For 7 crystals of three elements, the volume per atom, degree of spin polarisation near the Fermi level and maximum atomic spin moment were calculated with rVV10, using the unnamed plane-wave code, and the results are collected in the following table.

| crystal | volume per atom (Å³) | degree of spin polarisation (%) | max. spin moment of an atom (μB) |
|---|---|---|---|
| V3Se2S4 (P-3m1) | 18.78 | 0.93 | 0.7 |
| Re2SeS3 (P3m1) | 18.94 | 26.65 | 0.2 |
| Mn2PCl (P3m1) | 20.96 | 9.59 | 3.4 |
| ReMoSe4 (P-6m2) | 21.31 | 25.10 | 0.4 |
| MnFeCl4 (C2/m) | 22.08 | 100.00 | 4.3 |
| Mn2PBr (P3m1) | 22.37 | 35.79 | 3.4 |
| ReMoTe4 (P-6m2) | 26.83 | 31.47 | 0.4 |

- If the crystals are compared pairwise, the one with the higher degree of spin polarisation near the Fermi level mostly also has the larger volume per atom.
- The trend does not hold for MnFeCl4 and ReMoTe4: although MnFeCl4 has the higher degree of spin polarisation near the Fermi level of the two (100.00 % against 31.47 %), its volume per atom of 22.08 Å³ is smaller than the 26.83 Å³ of ReMoTe4.
- Of the crystals listed, MnFeCl4 has the highest degree of spin polarisation near the Fermi level (100.00 %), while V3Se2S4 has the lowest degree of spin polarisation near the Fermi level (0.93 %).